For 14 crystals that contain oxygen, the table gives the mean nearest-neighbour distance, minimum optical phonon frequency and maximum zone-centre phonon frequency without LO shift obtained from MACE-MPA-0+D3(BJ) calculations in MACE.

| crystal | structure | mean nearest-neighbour distance (Å) | min. optical phonon at Γ (cm⁻¹) | max. phonon at Γ, no LO shift (cm⁻¹) |
|---|---|---|---|---|
| SnSiO4 | Imm2 | 1.70 | -108.73 | 1034 |
| Y2SiGeO7 | Cm | 1.79 | 95.62 | 969 |
| MgSiO3 | R32 | 1.84 | 213.18 | 827 |
| NbCuO3 | R3c | 1.98 | -33.55 | 760 |
| In8SiGeO16 | P-1 | 1.98 | -158.05 | 752 |
| YNbO4 | P2/c | 1.99 | 134.72 | 765 |
| LuGaO3 | R-3c | 2.00 | -127.10 | 708 |
| YTaO4 | I-4m2 | 2.02 | 38.69 | 681 |
| LaAlAg2O4 | C2/m | 2.03 | 75.47 | 617 |
| BaCaTi2O6 | Pmm2 | 2.04 | -48.37 | 790 |
| LaAlO3 | cubic perovskite | 2.05 | 139.27 | 648 |
| SrLaZnSbO6 | F-43m | 2.15 | -226.83 | 780 |
| Ba2LaRuO6 | P-1 | 2.17 | 41.31 | 720 |
| BaZrO3 | cubic perovskite | 2.29 | 101.75 | 498 |

Of all entries, BaZrO3 shows the largest mean nearest-neighbour distance and SnSiO4 the smallest, with 2.29 Å and 1.70 Å respectively. The maximum zone-centre phonon frequency without LO shift and the mean nearest-neighbour distance tend to move in opposite directions: crystals with a higher maximum zone-centre phonon frequency without LO shift mostly show a smaller mean nearest-neighbour distance. Compare SrLaZnSbO6 and LuGaO3. Although the maximum zone-centre phonon frequency without LO shift of SrLaZnSbO6 is higher (780 cm⁻¹ against 708 cm⁻¹), its mean nearest-neighbour distance (2.15 Å) is larger than the 2.00 Å of LuGaO3.

In the table below, a negative frequency denotes an imaginary phonon frequency. Such a value means that the structure is not stable in this form.